Density, density of states near the Fermi level and volume per atom computed for a set of crystals of two elements

The density, density of states near the Fermi level and volume per atom of 8 crystals of two elements were computed at the HSEsol level with the unnamed code. The table below collects the results. The column for mean atomic mass was derived from the chemical formula, not calculated.

| crystal | density (g/cm³) | mean atomic mass (u) | DOS within 0.2 eV of the Fermi level (states/eV per atom) | volume per atom (Å³) |
|---|---|---|---|---|
| NiGe (Pnma) | 8.5 | 65.7 | 0.2 | 12.790 |
| MoB (I4_1/amd) | 8.9 | 53.4 | 0.3 | 10.003 |
| NbSi2 (Cmcm) | 5.7 | 49.7 | 0.3 | 14.572 |
| Au3Pt2 (R-3m) | 20.4 | 196.2 | 0.3 | 15.980 |
| Ni3Mo (Pmmn) | 10.1 | 68.0 | 0.4 | 11.131 |
| Nb2Ru (I4/mmm) | 9.9 | 95.6 | 0.5 | 15.998 |
| Ta4Al3 (P6/mmm) | 11.8 | 115.0 | 0.6 | 16.245 |
| Nb4Al3 (P6/mmm) | 6.6 | 64.7 | 0.6 | 16.281 |

As a tendency, the volume per atom was larger for crystals with a higher density of states near the Fermi level. MoB and NiGe did not follow this tendency. MoB had the higher density of states near the Fermi level of the two (0.3 states/eV per atom against 0.2 states/eV per atom), but its volume per atom of 10.003 Å³ was smaller than the 12.790 Å³ of NiGe.